## Computed Young's modulus, volume per atom and minimum optical phonon frequency of crystals of space group Amm2 that contain palladium

Here 14 crystals of space group Amm2 that contain palladium appear with their Young's modulus, volume per atom and minimum optical phonon frequency, each computed with PET-OMat-S using UPET.

| crystal | Young's modulus (GPa) | volume per atom (Å³) | min. optical phonon at Γ (cm⁻¹) |
|---|---|---|---|
| Pd4Pt2Si3 | 139.39 | 14.641 | 48.3 |
| La2Ga4NiPd | 85.35 | 20.884 | 52.9 |
| Ti3Ga2Pd3B | 148.35 | 14.593 | 78.0 |
| Fe2Ni2Pd3Pt | 189.27 | 13.569 | 79.0 |
| Co5Pd | 216.95 | 11.676 | 80.7 |
| Co2Pd4Si3 | 167.02 | 13.300 | 82.7 |
| Co4NiPd3 | 190.66 | 12.694 | 84.2 |
| Zr2VPd3Si3 | 183.11 | 15.823 | 86.4 |
| Fe4CoNi2Pd | 140.73 | 11.959 | 91.3 |
| Fe2CoNi2Pd3 | 198.37 | 12.921 | 95.4 |
| MnFeNi9Pd | 221.53 | 11.430 | 97.2 |
| MnFeNi3Pd3 | 191.16 | 13.102 | 99.9 |
| Co9Pd | 216.91 | 11.321 | 128.3 |
| MnFeNi5Pd | 218.60 | 11.815 | 131.2 |

Of all entries, MnFeNi9Pd reaches the highest Young's modulus (221.53 GPa), while La2Ga4NiPd stays at the lowest (85.35 GPa). The table shows a tendency for the volume per atom to decrease as the Young's modulus increases. Fe2Ni2Pd3Pt and Fe4CoNi2Pd go against this tendency: Fe2Ni2Pd3Pt has the higher Young's modulus (189.27 GPa against 140.73 GPa), yet its volume per atom is larger (13.569 Å³ against 11.959 Å³).